### Computed maximum shift of a host atom, outward shift of the neighbours and defect formation energy across arsenic vacancies

Calculations with PET-MAD-S 1.6 in UPET gave the maximum shift of a host atom, outward shift of the neighbours and defect formation energy shown here. The set covers 14 arsenic vacancies.

```
crystal      crystal structure                                                      defect  max. shift of a host atom (Å)  mean outward shift of neighbours (Å)  defect formation energy (eV)
InMo6As                   Pm-3                                As vacancy, cell of 31 atoms                           0.04                                 -0.04                          3.46
NbMoAs2                  P-3m1                  As vacancy (site 2 of 2), cell of 31 atoms                           0.10                                  0.02                          3.43
CoNiSi2As2                 R3m  As vacancy (next to 3 Co, 1 Ni and 6 Si), cell of 23 atoms                           0.20                                 -0.08                          0.41
Sn4As3                    R-3m                  As vacancy (site 1 of 2), cell of 27 atoms                           0.27                                 -0.13                          1.30
Sr4AuPt3As4               Pmm2                  As vacancy (site 3 of 4), cell of 23 atoms                           0.27                                  0.23                          2.70
NaCuAs                P6_3/mmc                                As vacancy, cell of 23 atoms                           0.30                                  0.30                          1.94
Ga2AsP                     R3m                  As vacancy (site 1 of 2), cell of 31 atoms                           0.33                                 -0.14                          3.55
In3AsN2                 P6_3mc                                As vacancy, cell of 35 atoms                           0.41                                 -0.24                         -0.32
Ga3In2As5                  R3m                  As vacancy (site 2 of 5), cell of 29 atoms                           0.44                                 -0.23                          2.10
Ga2In2As3P                Pmm2                  As vacancy (site 1 of 3), cell of 31 atoms                           0.49                                 -0.02                          2.74
In8As5P3                    Pm                  As vacancy (site 2 of 5), cell of 31 atoms                           0.65                                 -0.17                          2.73
GaInSbAs                    Pm        As vacancy (next to 3 Ga and 1 In), cell of 31 atoms                           1.16                                 -0.12                          2.56
As2S3                        –           As vacancy (site 3 of 4), sheet, cell of 19 atoms                           1.72                                 -0.61                          1.21
Tl3AsSe3                   R3m                                As vacancy, cell of 27 atoms                           2.18                                 -0.73                          1.37
```

Top of the range in outward shift of the neighbours: the As vacancy in NaCuAs, 0.30 Å. Bottom: the As vacancy in Tl3AsSe3, -0.73 Å. A larger maximum shift of a host atom usually goes with a smaller outward shift of the neighbours in this table. Not all pairs follow the trend. The As vacancy in NaCuAs has a larger maximum shift of a host atom than the As vacancy in InMo6As (0.30 Å vs. 0.04 Å). Its outward shift of the neighbours is larger, though: 0.30 Å vs. -0.04 Å. The defects are neutral. Their energies are for atoms exchanged with the pure elements.